## Calculated surface energy, mean nearest-neighbour distance and density of states near the Fermi level of films with (110) faces that contain copper

The table below listed the surface energy, mean nearest-neighbour distance and density of states near the Fermi level of 9 films with (110) faces that contain copper, all calculated with PBE in the unnamed code.

```
crystal       crystal structure    film  surface energy (J/m²)  mean nearest-neighbour distance (Å)  DOS within 0.2 eV of the Fermi level (states/eV per atom)
YCu(110)              CsCl type   9.7 Å                  1.065                               2.8560                                                      0.855
Hf2CuPt(110)             P4/mmm   9.4 Å                  1.606                               2.7361                                                      0.949
CuSn4(110)                 Ccce   5.7 Å                  0.338                               2.7194                                                      0.408
AlCu3(110)                Fm-3m   4.1 Å                  1.331                               2.5363                                                      0.433
Al2CuIr(110)               Cmme   6.5 Å                  1.598                               2.5333                                                      0.500
Al2Cu(110)         antifluorite  16.4 Å                  1.260                               2.4999                                                      0.332
Al2CoCu(110)             P4/mmm  12.2 Å                  1.545                               2.4736                                                      0.458
CoCu3(110)                Fm-3m   6.1 Å                  1.505                               2.4530                                                      0.965
Co2CuAg(110)               P4mm   7.6 Å                  1.460                               2.4491                                                      0.709
```

The mean nearest-neighbour distance was largest for YCu(110) and smallest for Co2CuAg(110), with values of 2.8560 Å and 2.4491 Å. Knowing the surface energy of a crystal in this set did not tell us much about its mean nearest-neighbour distance.